Density of states near the Fermi level and Fermi velocity of crystals with the antifluorite structure

For 13 crystals with the antifluorite structure, the density of states near the Fermi level and Fermi velocity were obtained from PBE calculations carried out in FLEUR, and the results are compiled below. Mean atomic masses were obtained from the formulae rather than from the calculations.

| crystal | DOS within 0.2 eV of the Fermi level (states/eV per atom) | mean atomic mass (u) | mean Fermi velocity (×10⁵ m/s) |
|---|---|---|---|
| Hg2Sn | 0.412 | 173.3 | 9.660 |
| Hf2Pd | 1.528 | 154.5 | 2.931 |
| In2Pt | 0.394 | 141.6 | 11.007 |
| Ir2P | 0.306 | 138.5 | 9.766 |
| Ta2Si | 0.660 | 130.0 | 5.529 |
| Ga2Au | 0.327 | 112.1 | 11.240 |
| Ga2Pt | 0.424 | 111.5 | 9.756 |
| Mg2Pt | 0.293 | 81.2 | 9.701 |
| Ru2P | 1.281 | 77.7 | 4.799 |
| Nb2Si | 0.764 | 71.3 | 5.078 |
| Co2Si | 1.414 | 48.7 | 2.983 |
| Al2Cu | 0.286 | 39.2 | 11.345 |
| Be2B | 0.252 | 9.6 | 9.549 |

A broad inverse correlation between density of states near the Fermi level and Fermi velocity is observed, with a higher density of states near the Fermi level mostly going together with a lower Fermi velocity. One counterexample is found in In2Pt, whose density of states near the Fermi level is higher than that of Be2B (0.394 states/eV per atom against 0.252 states/eV per atom) while its Fermi velocity is higher (11.007 ×10⁵ m/s against 9.549 ×10⁵ m/s).